The following table holds 6 point defects in crystals that contain titanium together with their distance to the site's neighbours, gap between filled and empty levels and change in volume per atom, all calculated by me with r2SCAN in VASP.

```
crystal    crystal structure                      defect  mean distance to neighbours (Å)  gap between filled and empty levels (eV)  change in volume (%)
ZrHfTi2O8                 Cm                    16.7% Pd                            2.008                                     1.930                 0.561
BaSrTi2O6               Pmm2  Hf-doped, cell of 40 atoms                            2.056                                     2.569                 1.841
Ba2TiSnO6              Fm-3m  Hf-doped, cell of 40 atoms                            2.082                                     3.215                 0.220
Li2Ti6O13               C2/m                     7.69% N                            2.084                                     0.550                 1.235
TiSiC2                   R3m                     3.85% P                            2.273                                     0.000                 2.132
TiSn3S8                 R-3m  Br-doped, cell of 24 atoms                            2.853                                     0.000                 1.962
```

The change in volume per atom and the gap between filled and empty levels tend to move in opposite directions: where the change in volume per atom is larger, the gap between filled and empty levels is mostly smaller. The tendency does not hold for Hf-doped BaSrTi2O6 and ZrHfTi2O8 with 16.7% Pd: although the change in volume per atom of Hf-doped BaSrTi2O6 (1.841 %) is larger than that of ZrHfTi2O8 with 16.7% Pd (0.561 %), the gap between filled and empty levels of Hf-doped BaSrTi2O6 (2.569 eV) is larger than that of ZrHfTi2O8 with 16.7% Pd (1.930 eV).